# Distance to the site's neighbours, substitution energy and change in volume per atom for a set of tungsten-doped crystals

The table below lists the distance to the site's neighbours, substitution energy and change in volume per atom of 11 tungsten-doped crystals, as calculated with MACE-MPA-0 in MACE 0.3.16.

```
crystal    crystal structure                     defect  mean distance to neighbours (Å)  substitution energy (eV)  change in volume (%)
TiTaC2                  R-3m  W-doped, cell of 28 atoms                            2.194                      1.65                  0.08
ZrHfTi2N4               Pmmm  W-doped, cell of 32 atoms                            2.202                      2.76                 −1.54
ZrHfTiN3                P3m1  W-doped, cell of 24 atoms                            2.224                      3.11                  0.20
ZnS                   P6_3mc  W-doped, cell of 32 atoms                            2.329                      4.13                 −0.13
TiS                  WC type  W-doped, cell of 36 atoms                            2.482                      2.45                 −0.54
TaNbP2                  Imm2  W-doped, cell of 36 atoms                            2.490                      0.94                 −0.57
Ti2MoSi2              P4/mbm  W-doped, cell of 30 atoms                            2.572                      0.22                 −0.01
TiSi2                   Cmcm  W-doped, cell of 30 atoms                            2.657                      1.40                 −0.96
Al5Mo                 P6_322  W-doped, cell of 36 atoms                            2.780                      0.53                 −0.05
TiAl                 WC type  W-doped, cell of 36 atoms                            2.827                      0.31                 −0.46
Zr3Sn                  Pm-3n  W-doped, cell of 32 atoms                            3.203                      0.97                 −1.32
```

A tendency can be seen for the substitution energy to be lower in those crystals whose distance to the site's neighbours is larger. W-doped Zr3Sn and W-doped Ti2MoSi2 illustrate that the relation is not strict: W-doped Zr3Sn has the larger distance to the site's neighbours of the two (3.203 Å against 2.572 Å), yet the higher substitution energy (0.97 eV against 0.22 eV). Of all entries, the substitution energy is highest for W-doped ZnS and lowest for W-doped Ti2MoSi2, the values being 4.13 eV and 0.22 eV respectively. All defects considered here are neutral. Their energies are given for exchange of atoms with the pure elements.